Calculated with PBEsol in the unnamed plane-wave code, the maximum gap near the Fermi level, change in volume per atom, distance to the site's neighbours and maximum atomic spin moment of 15 point defects in crystals that contain oxygen are collected in the table below.

<table>
<tr><th>crystal</th><th>crystal structure</th><th>defect</th><th>max. gap near the Fermi level (eV)</th><th>change in volume (%)</th><th>mean distance to neighbours (Å)</th><th>max. spin moment of an atom (μB)</th></tr>
<tr><td>GaInO3</td><td>P6_3/mmc</td><td>As-doped, cell of 30 atoms</td><td>0.4</td><td>6.0</td><td>2.474</td><td>0.294</td></tr>
<tr><td>MgSc2GeO6</td><td>P2_1/c</td><td>P-doped, cell of 40 atoms</td><td>1.9</td><td>5.7</td><td>2.399</td><td>0.304</td></tr>
<tr><td>NbSbO4</td><td>Pna2_1</td><td>12.5% Sn</td><td>1.4</td><td>0.0</td><td>2.187</td><td>0.106</td></tr>
<tr><td>MgO2</td><td>Pa-3</td><td>Te-doped, cell of 48 atoms</td><td>0.9</td><td>3.4</td><td>2.176</td><td>0.152</td></tr>
<tr><td>La2Si2O7</td><td>P2_1/m</td><td>25% Bi</td><td>2.6</td><td>3.5</td><td>2.099</td><td>0.263</td></tr>
<tr><td>Ga2O3</td><td>R-3c</td><td>16.7% N</td><td>1.5</td><td>1.9</td><td>2.035</td><td>0.552</td></tr>
<tr><td>CaSnO3</td><td>R-3</td><td>Ga-doped, cell of 40 atoms</td><td>3.1</td><td>-1.1</td><td>2.032</td><td>0.110</td></tr>
<tr><td>YCuO2</td><td>R-3m</td><td>P-doped, cell of 52 atoms</td><td>1.8</td><td>1.5</td><td>2.004</td><td>0.225</td></tr>
<tr><td>Sr2ZnMoO6</td><td>I4/m</td><td>Ta-doped, cell of 40 atoms</td><td>2.1</td><td>0.4</td><td>1.975</td><td>0.079</td></tr>
<tr><td>SrTiO3</td><td>cubic perovskite</td><td>N-doped, cell of 40 atoms</td><td>1.2</td><td>0.5</td><td>1.953</td><td>0.431</td></tr>
<tr><td>Mg2HfGeO6</td><td>R3</td><td>Al-doped, cell of 40 atoms</td><td>4.0</td><td>-1.8</td><td>1.943</td><td>0.116</td></tr>
<tr><td>SnO2</td><td>Pbcn</td><td>25% Mn</td><td>1.2</td><td>-6.3</td><td>1.912</td><td>2.493</td></tr>
<tr><td>LiTaO3</td><td>R3c</td><td>Ni-doped, cell of 40 atoms</td><td>1.9</td><td>-2.3</td><td>1.900</td><td>0.274</td></tr>
<tr><td>YTaO4</td><td>C2/c</td><td>25% Mo</td><td>2.5</td><td>-0.2</td><td>1.876</td><td>0.507</td></tr>
<tr><td>Ba4Ta2O9</td><td>P6_3/m</td><td>Ti-doped, cell of 30 atoms</td><td>4.0</td><td>-1.0</td><td>1.836</td><td>0.170</td></tr>
</table>

Where the change in volume per atom is larger, the distance to the site's neighbours is usually larger too. The tendency fails for Ga2O3 with 16.7% N and NbSbO4 with 12.5% Sn. Although Ga2O3 with 16.7% N has the larger change in volume per atom, 1.9 % against 0.0 %, its distance to the site's neighbours of 2.035 Å is smaller than the 2.187 Å of NbSbO4 with 12.5% Sn. N-doped SrTiO3 is a further exception. Its change in volume per atom is larger than that of Ga-doped CaSnO3 (0.5 % against -1.1 %), yet its distance to the site's neighbours is smaller than that of Ga-doped CaSnO3 (1.953 Å against 2.032 Å).